# Minimum direct gap, ionisation energy and electron affinity across films that contain selenium

Below you'll find 11 films that contain selenium with their minimum direct gap, ionisation energy and electron affinity. These are calculated values. The method was LDA, run in GPAW. The crystal structures had been relaxed beforehand with PBE, a different method from the one used here.

| crystal | crystal structure | film | minimum direct gap (eV) | ionisation energy (eV) | electron affinity (eV) |
|---|---|---|---|---|---|
| Te5Se(100) | C2 | 17.5 Å | 0.6 | 5.09 | 4.78 |
| CdSe(10-10) | wurtzite | 7.6 Å | 1.2 | 6.00 | 4.75 |
| Bi2SeO2(101) | I4/mmm | 11.2 Å | 1.4 | 4.86 | 3.67 |
| Cd2HgSeS2(11-20) | P3m1 | 4.3 Å | 1.6 | 6.02 | 4.41 |
| ZnSe(110) | zinc blende | 6.1 Å | 1.8 | 5.95 | 4.19 |
| GaCuSe2(110) | I-42d | 4.0 Å | 1.8 | 5.84 | 4.10 |
| MgZnSeS(11-20) | P3m1 | 16.1 Å | 2.0 | 6.17 | 4.21 |
| BiSeCl(010) | Pnma | 8.3 Å | 2.0 | 6.14 | 4.20 |
| ZnBe3TeSe2S(010) | Cm | 3.8 Å | 2.1 | 5.49 | 3.75 |
| Mg4Te3Se(11-20) | P3m1 | 11.3 Å | 2.3 | 6.09 | 3.82 |
| Be3Se2S(11-20) | – | 11 Å, S at the surface | 4.3 | 6.10 | 1.84 |

The minimum direct gap ranges from 0.6 eV for Te5Se(100) to 4.3 eV for Be3Se2S(11-20). Electron affinity and minimum direct gap mostly move in opposite directions. Where the electron affinity is larger, the minimum direct gap is usually smaller. MgZnSeS(11-20) is one case that doesn't fit. Its electron affinity of 4.21 eV is larger than the 3.67 eV of Bi2SeO2(101). Its minimum direct gap of 2.0 eV is larger than the 1.4 eV of Bi2SeO2(101). The 4 crystals that contain sulfur have a mean minimum direct gap of 2.5 eV. The others average 1.6 eV.